### Calculated density of states near the Fermi level and work function across films that contain carbon

We compute the density of states near the Fermi level and work function of 8 films that contain carbon with PBE, using VASP, and collect the results in the table. We take the crystal structures as relaxed with PBEsol and do not relax them again.

| crystal | crystal structure | film | DOS within 0.2 eV of the Fermi level (states/eV per atom) | work function (eV) |
|---|---|---|---|---|
| Ti2CN(010) | Pmmn | 8.5 Å | 0.215 | 3.46 |
| Si13Sn2C5(11-20) | – | 8 Å, Sn at the surface | 0.267 | 4.04 |
| ZrTa2C3(10-10) | P-3m1 | 11.0 Å | 0.288 | 4.39 |
| HfTa2C3(10-10) | P-3m1 | 11.0 Å | 0.293 | 4.43 |
| Ta2NbC3(001) | Immm | 18.9 Å | 0.378 | 4.16 |
| TiC(110) | rock salt | 9.1 Å | 0.391 | 3.79 |
| TaCrC2(10-10) | R-3m | 5.3 Å | 0.503 | 4.41 |
| Nb2CN(11-20) | P-6m2 | 8.9 Å | 0.653 | 3.95 |

At 4.43 eV, the work function of HfTa2C3(10-10) exceeds that of every other crystal here, and at 3.46 eV, the work function of Ti2CN(010) falls below all the rest. Sorting by the density of states near the Fermi level leaves the work function without any clear pattern. Averaged over the 4 crystals that contain tantalum, the work function comes to 4.35 eV, against 3.81 eV for the rest.